# Calculated mean nearest-neighbour distance, minimum direct gap, formation energy and density for crystals of space group Cm

The table below lists the mean nearest-neighbour distance, minimum direct gap, formation energy and density of 13 crystals of space group Cm, all calculated with PBEsol in GPAW. These results do not tell us if all the crystals can be made in practice. Some of them have only been described on paper.

```
crystal      mean nearest-neighbour distance (Å)  minimum direct gap (eV)  formation energy (eV/atom)  density (g/cm³)
Al6Sb3AsP2                                 2.463                      0.4                      -0.262            3.675
K3Na3Cu6As4                                2.680                      0.7                      -0.246            4.163
Y2SiGeO7                                   1.791                      4.4                      -2.963            4.362
Zn4S3O                                     2.150                      0.7                      -0.905            4.515
MgZnTe2                                    2.669                      1.5                      -0.589            4.691
AlGa6As5P2                                 2.418                      0.9                      -0.344            4.692
MgZn2CdSe4                                 2.482                      1.2                      -0.762            4.908
Ga5InAs6                                   2.472                      0.2                      -0.285            5.306
Zr3HfO8                                    1.995                      4.7                      -3.463            5.513
MgZn3Cd2O6                                 1.996                      0.5                      -1.474            5.713
HfSn3O8                                    1.994                      2.1                      -2.074            6.458
K3Na3Au6As4                                2.781                      0.3                      -0.383            6.934
Ge2Bi2Te5                                  2.870                      0.3                      -0.098            7.112
```

Of all the crystals in the table, Zr3HfO8 has the largest minimum direct gap (4.7 eV) and Ga5InAs6 the smallest (0.2 eV). When we compare the formation energy with the minimum direct gap, we see that a higher formation energy usually comes with a smaller minimum direct gap. K3Na3Cu6As4 and K3Na3Au6As4 depart from this pattern. The formation energy is higher for K3Na3Cu6As4 (-0.246 eV/atom) than for K3Na3Au6As4 (-0.383 eV/atom), yet the minimum direct gap of K3Na3Cu6As4, at 0.7 eV, is larger than the 0.3 eV found for K3Na3Au6As4. The same thing happens with MgZnTe2 and MgZn3Cd2O6. Even though MgZnTe2 has the higher formation energy, at -0.589 eV/atom versus -1.474 eV/atom, its minimum direct gap is larger: 1.5 eV for MgZnTe2 and 0.5 eV for MgZn3Cd2O6. The 5 crystals that contain oxygen have a mean minimum direct gap of 2.5 eV, compared with 0.7 eV for the others.